For 8 films that contain cobalt we give the maximum atomic spin moment, work function, mean nearest-neighbour distance and surface energy. All values were computed with PBEsol using GPAW.

| crystal | crystal structure | film | max. spin moment of an atom (μB) | work function (eV) | mean nearest-neighbour distance (Å) | surface energy (J/m²) |
|---|---|---|---|---|---|---|
| AlCo(11-20) | R-3m | 9.4 Å | 1.067 | 4.2 | 2.4273 | 2.10 |
| Co2Ge(010) | Pnma | 7.6 Å | 1.307 | 4.8 | 2.3534 | 2.15 |
| FeCoSi2(100) | P2_1 | 4.4 Å | 1.738 | 4.6 | 2.2730 | 2.47 |
| CoAg(11-20) | R-3m | 6.7 Å | 1.838 | 4.4 | 2.4766 | 1.43 |
| CoPt(110) | P4/mmm | 3.8 Å | 2.015 | 5.3 | 2.4706 | 2.51 |
| CrCo2Si(110) | Heusler | 3.9 Å | 2.174 | 4.7 | 2.3406 | 2.43 |
| Fe2CoRh(110) | P4/mmm | 4.1 Å | 2.968 | 4.9 | 2.3836 | 2.34 |
| MnCo2Si(110) | Heusler | 5.9 Å | 3.204 | 4.9 | 2.3577 | 2.47 |

The work function and the maximum atomic spin moment tend to rise together. Co2Ge(010) and CoAg(11-20) go against this: Co2Ge(010) has the larger work function (4.8 eV against 4.4 eV), yet its maximum atomic spin moment is smaller (1.307 μB against 1.838 μB). At 3.204 μB, the maximum atomic spin moment of MnCo2Si(110) is the largest in the table. That of AlCo(11-20), 1.067 μB, is the smallest.